Table of mean nearest-neighbour distance and formation energy for crystals of space group P3m1 that contain oxygen

Each row gives one of 14 crystals of space group P3m1 that contain oxygen. The columns hold the mean nearest-neighbour distance and formation energy, as calculated with LDA in VASP.

| crystal | mean nearest-neighbour distance (Å) | formation energy (eV/atom) |
|---|---|---|
| ZnCdO2 | 1.994 | -1.41 |
| MgZn3O4 | 1.950 | -2.04 |
| CaZrO3 | 2.123 | -3.62 |
| Rb2KNb3O9 | 2.078 | -2.91 |
| Mg2ZnCdO4 | 1.971 | -2.20 |
| Zn2CdO3 | 1.971 | -1.50 |
| ZnCuO2 | 1.918 | -1.16 |
| LaInO3 | 2.238 | -2.73 |
| MnCdO2 | 2.013 | -1.18 |
| CdNiO2 | 1.953 | -0.85 |
| CuHgO2 | 1.965 | -0.48 |
| Rb2KTaNb2O9 | 2.098 | -2.94 |
| LaNdO3 | 2.346 | -3.69 |
| NaGaO2 | 1.881 | -1.86 |

The highest formation energy here is -0.48 eV/atom, for CuHgO2. The lowest is -3.69 eV/atom, for LaNdO3. Crystals with a higher formation energy mostly have a smaller mean nearest-neighbour distance. The tendency has exceptions. Compare MnCdO2 with MgZn3O4. The formation energy of MnCdO2 is higher, at -1.18 eV/atom versus -2.04 eV/atom. Its mean nearest-neighbour distance, at 2.013 Å versus 1.950 Å, is larger all the same. CuHgO2 too goes against the tendency when set beside NaGaO2. It has the higher formation energy of the two, -0.48 eV/atom compared with -1.86 eV/atom for NaGaO2. Its mean nearest-neighbour distance, 1.965 Å, is larger than the 1.881 Å found for NaGaO2. Split the table into the 5 crystals that contain cadmium and the rest. The mean formation energy is -1.43 eV/atom for the first group and -2.38 eV/atom for the second.